Fermi velocity and density of states near the Fermi level of crystals of space group Pmmm

For each of 8 crystals of space group Pmmm, Fermi velocity and density of states near the Fermi level are given. These were obtained with PBE, run in VASP.

```
crystal   mean Fermi velocity (×10⁵ m/s)  DOS within 0.2 eV of the Fermi level (states/eV per atom)
MnCoPdPt                           2.906                                                        1.1
Cu3Pt                              6.850                                                        0.4
ZrTiH2                             2.815                                                        0.6
CoNiCuPt                           2.362                                                        1.3
Al2NiPt                            7.439                                                        0.4
ZrMoSi2                            4.966                                                        0.6
MnFeCoPt                           3.407                                                        0.8
W2SiGe                             6.256                                                        0.7
```

Averaged over the 3 crystals that contain cobalt, the density of states near the Fermi level is 1.1 states/eV per atom. Over the remaining crystals it is 0.5 states/eV per atom. Where the Fermi velocity is higher, the density of states near the Fermi level is usually lower. Compare MnFeCoPt (Fermi velocity 3.407 ×10⁵ m/s, density of states near the Fermi level 0.8 states/eV per atom) with ZrTiH2 (Fermi velocity 2.815 ×10⁵ m/s, density of states near the Fermi level 0.6 states/eV per atom). MnFeCoPt has the higher Fermi velocity, yet the higher density of states near the Fermi level.